# Calculated band gap on the k-point mesh and net spin moment per atom of crystals that contain oxygen

The table below lists the band gap on the k-point mesh and net spin moment per atom I have calculated so far for 8 crystals that contain oxygen, using r2SCAN in VASP 6.6.1. The starting point was a set of structures relaxed earlier with PBE+U. Gaps under 0.1 eV are given as zero.

```
crystal	gap on the k-point mesh (eV)	net moment per atom (μB)
MnFeAuO4 (Pnma)	0.0	1.1
Sr4V6O13 (I-43m)	0.5	0.5
CdCo7O8 (Cm)	0.0	0.2
TiVMn2O6 (P-1)	0.1	0.0
ZnCrRhO4 (P4_322)	1.6	0.0
BaYCrO4 (Pnma)	1.6	0.0
MnAlInO4 (Imma)	1.7	0.0
NaLaVO4 (P4/nmm)	0.7	0.0
```

As far as I can see, the band gap on the k-point mesh tends to run against the net spin moment per atom: where the net spin moment per atom is larger, the band gap on the k-point mesh is usually smaller. I note an exception in Sr4V6O13 compared with CdCo7O8: its net spin moment per atom is larger (0.5 μB versus 0.2 μB), while its band gap on the k-point mesh is larger (0.5 eV versus 0.0 eV).